For 16 crystals that contain calcium, the table gives mean nearest-neighbour distance and formation energy as calculated with RPBE in SIESTA 5.4.2. Mean atomic masses are taken from the formula and are not results of the calculations. As with any calculation of this kind, there is no indication of whether all these crystals can be made. Some exist only on paper.

| crystal | structure | mean nearest-neighbour distance (Å) | formation energy (eV/atom) | mean atomic mass (u) |
|---|---|---|---|---|
| CaN2 | I4/mmm | 1.6500 | −0.54 | 23 |
| CaPdBr6 | R-3 | 2.6040 | −1.05 | 78 |
| Ca2ScAuO4 | P4/mmm | 2.2560 | −2.06 | 48 |
| Ca2CrWO8 | I-4m2 | 1.8512 | −2.58 | 37 |
| CaLiZn2 | F-43m | 2.9093 | −0.11 | 44 |
| CaTi2PbO6 | P4/mmm | 2.1288 | −2.63 | 44 |
| Ca2InAuO4 | P4/mmm | 2.2990 | −1.53 | 57 |
| CaHg5 | P6/mmm | 3.0465 | −0.15 | 174 |
| Ca2AlAuO4 | P4/mmm | 2.2047 | −1.76 | 46 |
| CaSi | Cmcm | 2.7908 | −0.55 | 34 |
| CaPdF6 | R-3 | 2.0017 | −2.45 | 33 |
| CaNiPCl | I-4m2 | 2.5292 | −0.70 | 41 |
| Ca2GaAuO4 | P4/mmm | 2.2419 | −1.60 | 51 |
| CaPdCl6 | R-3 | 2.4356 | −1.24 | 45 |
| CaY6Ag | P-6m2 | 3.5363 | 0.11 | 85 |
| CaCrO4 | I4_1/amd | 1.7986 | −2.48 | 26 |

A tendency is clear: where the mean nearest-neighbour distance is larger, the formation energy is mostly higher too. Compare Ca2ScAuO4 with CaN2: Ca2ScAuO4 has the larger mean nearest-neighbour distance, 2.2560 Å against 1.6500 Å, and still its formation energy (−2.06 eV/atom) is lower than that of CaN2 (−0.54 eV/atom). With 0.11 eV/atom, CaY6Ag has the highest formation energy in the table, while CaTi2PbO6 has the lowest, −2.63 eV/atom. Replacing one element by the next heavier member of its group, as in CaPdF6 −2.45 eV/atom, CaPdCl6 −1.24 eV/atom, CaPdBr6 −1.05 eV/atom, raises the formation energy at every step.